**Calculated elastic constant C11 and bulk modulus for crystals of space group P4mm**

This page collects calculated values of elastic constant C11 and bulk modulus for 16 crystals of space group P4mm. All calculations were carried out in GPAW with PBEsol.

| crystal | C11 (GPa) | bulk modulus (GPa) |
|---|---|---|
| KNaAl2Ge2 | 51.41 | 28 |
| Rb2Mg2SbP | 60.69 | 25 |
| K2Mg2SbP | 65.78 | 28 |
| Na2Mg2SbP | 75.07 | 34 |
| NaLiAg2Se2 | 78.30 | 44 |
| NaLiCu2Se2 | 103.92 | 37 |
| AlGaAu | 115.85 | 101 |
| Ca2ZrTiO6 | 247.58 | 115 |
| HfTiPb2O6 | 261.28 | 129 |
| TiNbAlW | 274.11 | 172 |
| TiAlWMo | 312.29 | 192 |
| TiAlIrRu | 317.36 | 239 |
| TaWSi2Ge2 | 325.70 | 195 |
| VWSi3Ge | 331.89 | 197 |
| MnAl2Mo3 | 338.71 | 202 |
| Al4CoRh2Ru | 358.44 | 214 |

There is a general tendency for the elastic constant C11 to increase along with the bulk modulus, with some departures from it. The trend does not hold for TiAlIrRu and VWSi3Ge. Although the bulk modulus of TiAlIrRu is higher (239 GPa compared with 197 GPa), its elastic constant C11 of 317.36 GPa is lower than the 331.89 GPa of VWSi3Ge.

In the sequence Na2Mg2SbP 34 GPa, K2Mg2SbP 28 GPa, Rb2Mg2SbP 25 GPa, where a single element descends its group, each step reduces the bulk modulus. Splitting the table by whether the crystals contain sodium gives mean bulk moduli of 36 GPa for those 4 and 151 GPa for the rest.